## Elastic constant C12, Debye temperature, longitudinal speed of sound and effective electron mass of crystals that contain sodium

The elastic constant C12, Debye temperature, longitudinal speed of sound and effective electron mass of 10 crystals that contain sodium were computed with PBE in VASP. The table collects the results.

```
crystal	structure	C12 (GPa)	elastic Debye temperature (K)	longitudinal speed of sound (km/s)	electron mass (mₑ)
BaNa2MgN2O8	P-3	67.29	474.85	5.735	0.7
Na2NbSbO6	Fm-3m	66.22	667.61	8.088	0.4
NaLiS	P6_3/mmc	29.35	425.96	5.683	0.3
NaYS2	R-3m	27.70	353.37	5.170	0.6
NaSbSeS	R3m	24.69	263.35	4.051	0.2
NaF	rock salt	22.02	469.58	5.655	0.6
Cs2NaBiF6	Fm-3m	19.70	214.85	3.190	2.7
K2NaYF6	Fm-3m	17.08	322.84	4.561	0.6
Na2HCl	R-3m	16.26	325.50	4.620	0.5
Na2LiInP2	P-4m2	7.50	328.99	4.743	0.1
```

The elastic constant C12 is highest for BaNa2MgN2O8 and lowest for Na2LiInP2. The longitudinal speed of sound tends to be higher in crystals whose elastic constant C12 is higher. Compare NaSbSeS and Na2LiInP2. The elastic constant C12 is 24.69 GPa for NaSbSeS and 7.50 GPa for Na2LiInP2. The longitudinal speed of sound of NaSbSeS, 4.051 km/s, is nevertheless lower than that of Na2LiInP2, 4.743 km/s.